Below are band gap and mean nearest-neighbour distance for 7 crystals of space group Pm. The values were computed with LDA, using the unnamed plane-wave code.

| crystal | band gap (eV) | mean nearest-neighbour distance (Å) |
|---|---|---|
| In16Se11S | 0.0 | 2.6801 |
| Mn2FeCoB4 | 0.0 | 1.9422 |
| FeCoPd2B4 | 0.0 | 1.9604 |
| Zn3BeCd4O8 | 0.2 | 1.9112 |
| Zn3BeCd4Se8 | 0.8 | 2.4091 |
| Zn3BeCd4Te8 | 0.9 | 2.5982 |
| Zn3BeCd4S8 | 1.5 | 2.2917 |

Band gap and mean nearest-neighbour distance show no clear relation in this table.